## Table of maximum atomic spin moment and gap between filled and empty levels for point defects in crystals that contain oxygen

Listed below are 12 point defects in crystals that contain oxygen together with their maximum atomic spin moment and gap between filled and empty levels, as obtained from calculations with r2SCANh in the unnamed code. The underlying structures are those obtained from an earlier relaxation with r2SCAN.

```
crystal    crystal structure                                      defect  max. spin moment of an atom (μB)  gap between filled and empty levels (eV)
Zr2HfTiO8                I-4                  Bi-doped, cell of 48 atoms                               0.1                                       1.1
NaCNO                    R3m                 N vacancy, cell of 51 atoms                               0.2                                       0.0
Na2MgC2O6                R-3                  Cl-doped, cell of 44 atoms                               0.2                                       3.4
Mg2SiO4               spinel                  In-doped, cell of 56 atoms                               0.2                                       0.7
AlBO3                   R-3c                  Si-doped, cell of 40 atoms                               0.3                                       1.6
LaYNb2O8                  C2  Nb vacancy (site 2 of 2), cell of 23 atoms                               0.3                                       1.9
CaMo2PbO8                I-4            H interstitial, cell of 25 atoms                               0.4                                       1.8
ZrTi3O8                   Pm           Ti interstitial, cell of 25 atoms                               0.7                                       1.0
MgMoO4                  C2/m                  Cu-doped, cell of 24 atoms                               0.8                                       2.5
WO3                   P6/mmm                                    11.1% Cu                               1.2                                       0.0
Ni2SiO4               spinel                   S-doped, cell of 28 atoms                               1.7                                       2.7
Ba2MnMoO6              Fm-3m           Mn interstitial, cell of 31 atoms                               4.1                                       0.3
```

The maximum atomic spin moment and the gap between filled and empty levels do not appear to be related in any systematic way for these crystals. Among the entries, the Mn interstitial in Ba2MnMoO6 has the largest maximum atomic spin moment, at 4.1 μB, and Bi-doped Zr2HfTiO8 has the smallest maximum atomic spin moment, at 0.1 μB.